The table lists the work function and surface energy of 11 films that contain copper. All values were calculated with PBEsol in the unnamed plane-wave code.

```
crystal            crystal structure    film  work function (eV)  surface energy (J/m²)
Ba2CuO3(100)                    Immm   5.6 Å                 2.9                    1.3
Al5NiCu2Ag2(010)                  Cm   6.1 Å                 4.7                    1.4
Cu3Au(111)                Cu3Au type   8.6 Å                 5.0                    1.4
CuAu3(311)                Cu3Au type   6.0 Å                 5.1                    1.3
MgZnCuO3(11-20)                 P3m1   9.6 Å                 4.9                    1.0
CuAsS(100)                      Pnma  22.5 Å                 4.3                    0.5
Al6CoNiCu2(11-20)               P3m1   6.1 Å                 4.7                    1.7
NiCu5(100)                      C2/m  12.2 Å                 5.0                    1.7
Cu2O(311)                      Pn-3m   7.6 Å                 5.4                    1.2
Cu3Pd(311)                Cu3Au type   6.6 Å                 4.8                    2.0
CuSiAsS(11-20)                   R3m   5.6 Å                 5.2                    0.7
```

The work function and the surface energy are not clearly related here. The surface energy is highest for Cu3Pd(311) and lowest for CuAsS(100). The values are 2.0 J/m² and 0.5 J/m².